The table lists the minimum direct gaps of 11 crystals that contain oxygen, calculated with LDA+U in VASP. The crystal structures were relaxed beforehand with r2SCAN. Unlike the other columns, the mean atomic mass follows directly from the formula.

```
crystal             mean atomic mass (u)  minimum direct gap (eV)
MnRh2O4 (spinel)                   46.39                    0.752
CdRh2O4 (spinel)                   54.60                    0.683
CdWPb2O6 (Imm2)                    80.66                    2.871
TiO2 (I4_1/amd)                    26.62                    2.957
BaTiO3 (Amm2)                      46.64                    3.071
Sr2CdWO6 (Imm2)                    56.75                    2.980
HfTiO4 (Cm)                        48.39                    3.657
HfTi2SiO8 (C2/m)                   35.86                    2.264
HfTiPb2O6 (P4/mmm)                 73.68                    1.970
HfSnO4 (Cm)                        60.20                    2.903
Ba2HfTiO6 (Fm-3m)                  59.70                    2.728
```

In this set, the mean atomic mass is no guide to the minimum direct gap. MnRh2O4 (46.39 u) and BaTiO3 (46.64 u) match in mean atomic mass. Their minimum direct gap differs: 0.752 eV for MnRh2O4, 3.071 eV for BaTiO3.